Density and minimum direct gap of crystals that contain chlorine from calculation

The table below gives the density and minimum direct gap for 13 crystals that contain chlorine. All values were obtained from r2SCAN+D3(BJ) calculations carried out in GPAW.

| crystal | density (g/cm³) | minimum direct gap (eV) |
|---|---|---|
| AlCl3 (C2/m) | 2.5 | 5.86 |
| CuAg3Cl4 (P-43m) | 4.5 | 0.77 |
| CuCl (zinc blende) | 4.3 | 0.97 |
| BaCl2 (CdI2 type) | 3.3 | 5.53 |
| CaMg2Cl6 (C2/m) | 2.3 | 5.73 |
| HgCl2 (Cmc2_1) | 5.5 | 3.19 |
| TeH3CCl3 (P2_1/c) | 2.9 | 3.41 |
| ZrHfCl8 (P2) | 3.4 | 4.00 |
| BeCl2 (CdI2 type) | 2.6 | 6.90 |
| BaCl2 (fluorite) | 3.5 | 6.05 |
| NbCl3O (P-42_1m) | 3.1 | 3.33 |
| CdCl2 (P4_2/nmc) | 4.1 | 3.40 |
| BaCl2 (Pnma) | 4.0 | 5.52 |

For the majority of entries, a crystal whose minimum direct gap is larger than that of another has a lower density. This trend is not without exceptions. BaCl2 (fluorite) has a larger minimum direct gap than TeH3CCl3 (6.05 eV against 3.41 eV), yet its density is higher (3.5 g/cm³ against 2.9 g/cm³). The same kind of exception also holds for BaCl2 (Pnma) and NbCl3O, where the minimum direct gap of BaCl2 (Pnma) (5.52 eV) is larger than that of NbCl3O (3.33 eV), although the density of BaCl2 (Pnma) (4.0 g/cm³) is higher than the 3.1 g/cm³ of NbCl3O. The 3 crystals that contain barium have a mean minimum direct gap of 5.70 eV, compared with 3.76 eV for the remaining crystals. With a minimum direct gap of 6.90 eV, BeCl2 stands at the upper end of the range, while CuAg3Cl4, at 0.77 eV, marks the lower end.